## Computed lattice parameters a for crystals of space group P4_332

We computed the lattice parameters a of 17 crystals of space group P4_332 at the PBE level in VASP, and the table gathers the values. Unlike the calculated values, the mean atomic mass comes from the formula rather than from the calculations.

| crystal | a (Å) | mean atomic mass (u) |
|---|---|---|
| Al2Fe3B | 6.438 | 38.72 |
| SrSi2 | 6.564 | 47.93 |
| Li2Ni3Si | 6.672 | 36.34 |
| Li2Co3B | 6.299 | 33.58 |
| SrSn2 | 7.524 | 108.35 |
| Mn2Pt3C | 6.844 | 117.85 |
| SrV2 | 6.588 | 63.17 |
| Cd2Co3C | 6.690 | 68.94 |
| Li2Fe3B | 6.410 | 32.04 |
| Li2Ni3C | 6.163 | 33.66 |
| Al2Co3C | 6.289 | 40.46 |
| Fe2Ir3B | 6.733 | 116.53 |
| Zn2Co3C | 6.296 | 53.26 |
| Mg2Ni3B | 6.539 | 39.25 |
| Fe2Au3C | 7.020 | 119.10 |
| Cr2Pd3C | 6.817 | 72.54 |
| LaSi2 | 6.436 | 65.03 |

Broadly, where the lattice parameter a is larger, the mean atomic mass is higher too. One exception is given by Li2Ni3Si and Zn2Co3C: the lattice parameter a is larger for Li2Ni3Si (6.672 Å) than for Zn2Co3C (6.296 Å), while the mean atomic mass is lower for Li2Ni3Si (36.34 u) than for Zn2Co3C (53.26 u). Although their lattice parameter a is nearly identical, 6.690 Å for Cd2Co3C and 6.733 Å for Fe2Ir3B, the two differ clearly in mean atomic mass, with 68.94 u and 116.53 u.